### Calculated lattice parameter a, band gap and density of crystals of space group P3

The table below lists the lattice parameter a, band gap and density of 14 crystals of space group P3, calculated with LDA in VASP.

| crystal | a (Å) | band gap (eV) | density (g/cm³) |
|---|---|---|---|
| Zn6Te4SeS | 7.11 | 0.7 | 5.70 |
| Hf3Ru3BiAs2 | 6.68 | 0.0 | 13.18 |
| K2SnBiAsS6 | 6.65 | 1.3 | 4.03 |
| Cs4WSeO6 | 6.57 | 2.2 | 5.03 |
| Na2SnBiAsS6 | 6.53 | 0.8 | 4.31 |
| Cs3RbWSeO6 | 6.48 | 2.2 | 5.01 |
| Li2SnBiAsS6 | 6.42 | 0.4 | 4.58 |
| Cs2Rb2WSeO6 | 6.40 | 2.1 | 4.89 |
| CsRb3WSeO6 | 6.39 | 2.3 | 4.70 |
| Sc3Al3Ga2In3BN12 | 5.62 | 1.3 | 5.10 |
| TiSi3O8 | 5.21 | 4.3 | 2.07 |
| Ta2Nb3VN6 | 5.12 | 0.0 | 10.01 |
| Si3GeO8 | 5.03 | 4.5 | 2.46 |
| Ta3VCr2C6 | 5.03 | 0.0 | 10.33 |

There is a general tendency for the band gap to be smaller in crystals whose density is higher. Comparing Cs4WSeO6 with Na2SnBiAsS6 gives a counterexample. The density is higher for Cs4WSeO6 (5.03 g/cm³ against 4.31 g/cm³), while the band gap is larger (2.2 eV against 0.8 eV).